In this table you will find 10 crystals that contain potassium. I computed their formation energy, density, density of states near the Fermi level and volume per atom with PBEsol, running VASP.

| crystal | formation energy (eV/atom) | density (g/cm³) | DOS within 0.2 eV of the Fermi level (states/eV per atom) | volume per atom (Å³) |
|---|---|---|---|---|
| KLaHfRuO6 (F-43m) | -2.56 | 7.271 | 0.27 | 12.642 |
| K2TiWO6 (P4/mmm) | -2.46 | 5.595 | 0.08 | 12.047 |
| KZr2AlO6 (Fm-3m) | -2.32 | 4.119 | 0.49 | 13.889 |
| KCuF3 (cubic perovskite) | -2.11 | 4.140 | 0.34 | 12.805 |
| KLaIrO4 (I4mm) | -1.92 | 7.557 | 0.52 | 13.630 |
| KHf2InSe6 (Amm2) | -0.86 | 5.834 | 0.22 | 28.028 |
| K2ZrWSe6 (P4/mmm) | -0.70 | 5.197 | 0.48 | 26.427 |
| KHg2 (Imma) | -0.27 | 8.051 | 0.53 | 30.270 |
| K3Ag3P2 (Pmmm) | 0.31 | 2.841 | 0.50 | 36.733 |
| CsKSnN2 (P-4m2) | 0.70 | 4.157 | 0.80 | 25.465 |

The density of states near the Fermi level ranges from 0.08 states/eV per atom for K2TiWO6 up to 0.80 states/eV per atom for CsKSnN2. As a rough rule, the higher the density of states near the Fermi level, the higher the formation energy, with some exceptions. I would point to KZr2AlO6 and KHf2InSe6 as a case that goes against this. Although KZr2AlO6 has the higher density of states near the Fermi level (0.49 states/eV per atom, compared with 0.22 states/eV per atom), its formation energy (-2.32 eV/atom) is lower than that of KHf2InSe6 (-0.86 eV/atom). KLaIrO4 and KHg2 have nearly the same density of states near the Fermi level (0.52 states/eV per atom and 0.53 states/eV per atom), but their formation energy differs clearly: -1.92 eV/atom against -0.27 eV/atom.